For 7 crystals of space group R3m that contain phosphorus, the table reports the lattice parameter c, maximum zone-centre phonon frequency without LO shift and band gap. All entries come from LDA calculations that we run in GPAW 26.7.0. LDA usually underestimates band gaps relative to measurement.

| crystal | c (Å) | max. phonon at Γ, no LO shift (cm⁻¹) | band gap (eV) |
|---|---|---|---|
| GaBP2 | 17.59 | 731.8 | 0.217 |
| GaBAsP | 17.85 | 723.7 | 0.495 |
| Al2PN | 17.34 | 657.2 | 0.000 |
| Al2AsP | 19.18 | 422.9 | 1.238 |
| AlTlAsP | 20.13 | 379.2 | 0.000 |
| GaTlAsP | 20.04 | 347.0 | 0.000 |
| ScGaAsP | 20.36 | 340.8 | 0.659 |

With 731.8 cm⁻¹, GaBP2 reaches the highest maximum zone-centre phonon frequency without LO shift of the set. ScGaAsP marks the other end with 340.8 cm⁻¹. A larger lattice parameter c mostly goes with a lower maximum zone-centre phonon frequency without LO shift in this set. Compared with Al2PN, GaBP2 has a larger lattice parameter c (17.59 Å against 17.34 Å), yet a higher maximum zone-centre phonon frequency without LO shift (731.8 cm⁻¹ against 657.2 cm⁻¹), contrary to the trend.